This screening covers 11 crystals of two elements. For each crystal, the density and maximum atomic spin moment were computed at the SCAN level using GPAW.

```
crystal	structure	density (g/cm³)	max. spin moment of an atom (μB)
FePt	CsCl type	14.997	3.237
HfRu3	Cu3Au type	13.412	0.001
TiAu	CsCl type	11.967	0.684
VPd3	Cu3Au type	10.608	1.580
FeRh	CsCl type	9.862	3.377
FePd	CsCl type	9.671	3.263
MnRh	CsCl type	9.490	3.634
FeCo	CsCl type	8.345	3.061
FeNi	CsCl type	8.344	3.095
AlCo3	Cu3Au type	7.348	1.514
VCl	rock salt	3.847	2.937
```

Within this set, the maximum atomic spin moment does not follow the density in any evident way. The maximum atomic spin moment of MnRh is the largest in this set, at 3.634 μB. At the other end, HfRu3 has a maximum atomic spin moment of 0.001 μB. Consider FeNi 3.095 μB, FePd 3.263 μB, FePt 3.237 μB. Here one element is replaced by the next one down its group, but the maximum atomic spin moment does not follow a single trend. The mean maximum atomic spin moment is 1.032 μB for the 3 crystals that belong to the Cu3Au type. It is 2.911 μB for all other crystals listed.